Results for the surface energy and mean nearest-neighbour distance of films with (110) faces that contain carbon

The table lists the surface energy and mean nearest-neighbour distance of 17 films with (110) faces that contain carbon, calculated with MACE-MPA-0 in MACE.

| crystal | crystal structure | film | surface energy (J/m²) | mean nearest-neighbour distance (Å) |
|---|---|---|---|---|
| ZrAlC2(110) | P4/mmm | 6.8 Å | 1.302 | 2.231 |
| ZrHfC2(110) | P4/mmm | 4.6 Å | 2.030 | 2.230 |
| HfTaC2(110) | P4/mmm | 6.8 Å | 1.961 | 2.229 |
| HfTiC2(110) | P4/mmm | 11.2 Å | 1.999 | 2.199 |
| HfNbC2(110) | P4/mmm | 4.6 Å | 1.906 | 2.185 |
| ZrTiC2(110) | P4/mmm | 9.1 Å | 2.008 | 2.176 |
| TaC(110) | rock salt | 7.9 Å | 2.686 | 2.158 |
| TiTaC2(110) | P4/mmm | 8.8 Å | 2.041 | 2.131 |
| TaNb2CN2(110) | I4mm | 8.8 Å | 1.329 | 2.129 |
| Nb4V2C3(110) | C2/m | 9.0 Å | 2.695 | 2.083 |
| Ti2C(110) | Fd-3m | 6.4 Å | 2.151 | 2.077 |
| GeSiC2(110) | P4/mmm | 8.5 Å | 0.514 | 2.062 |
| HfTa2Mo2C5(110) | C2/m | 5.9 Å | 2.713 | 2.059 |
| TiC(110) | rock salt | 6.1 Å | 3.434 | 2.036 |
| Nb2Cr2CN(110) | P4mm | 8.6 Å | 1.983 | 2.006 |
| TiCr2WC2(110) | P4mm | 4.3 Å | 2.286 | 1.966 |
| SiCO4(110) | C222_1 | 4.4 Å | 0.566 | 1.441 |

Within this set of crystals, the surface energy showed no clear dependence on the mean nearest-neighbour distance. The highest surface energy in the table was found for TiC(110), at 3.434 J/m², and the lowest for GeSiC2(110), at 0.514 J/m². For TaC(110) and TaNb2CN2(110), the mean nearest-neighbour distance was almost equal (2.158 Å against 2.129 Å), whereas the surface energy differed clearly (2.686 J/m² against 1.329 J/m²).